Overview of the maximum gap near the Fermi level, outward shift of the neighbours and maximum shift of a host atom of point defects in crystals that contain magnesium

I computed the maximum gap near the Fermi level, outward shift of the neighbours and maximum shift of a host atom of 6 point defects in crystals that contain magnesium at the PW91 level with SIESTA, and the table below summarizes the values.

```
crystal    crystal structure                                      defect  max. gap near the Fermi level (eV)  mean outward shift of neighbours (Å)  max. shift of a host atom (Å)
Mg2ZnCdO4               P3m1                Cd vacancy, cell of 31 atoms                                 1.1                                   0.1                            0.5
MgZn5O6                 P3m1   O vacancy (site 2 of 6), cell of 35 atoms                                 1.4                                  -0.2                            0.3
CaMgZnO3                P3m1                Zn vacancy, cell of 23 atoms                                 2.0                                   0.3                            0.3
MgZnO2                  R-3m                Zn vacancy, cell of 27 atoms                                 2.8                                   0.1                            0.1
MgCO3                   R-3c                Mg vacancy, cell of 39 atoms                                 4.9                                   0.1                            0.1
Li6MgCl8               Fm-3m  Cl vacancy (6-fold site), cell of 29 atoms                                 3.8                                   0.0                            0.0
```

Crystals with a larger maximum shift of a host atom tend to have a smaller maximum gap near the Fermi level, although the trend is not without exceptions. For the Mg vacancy in MgCO3 and the Cl vacancy in Li6MgCl8, the trend is reversed: the Mg vacancy in MgCO3 has the larger maximum shift of a host atom of the two (0.1 Å and 0.0 Å), but the maximum gap near the Fermi level of the Mg vacancy in MgCO3 (4.9 eV) is larger than that of the Cl vacancy in Li6MgCl8 (3.8 eV). In this set, the maximum shift of a host atom is largest for the Cd vacancy in Mg2ZnCdO4 and smallest for the Cl vacancy in Li6MgCl8.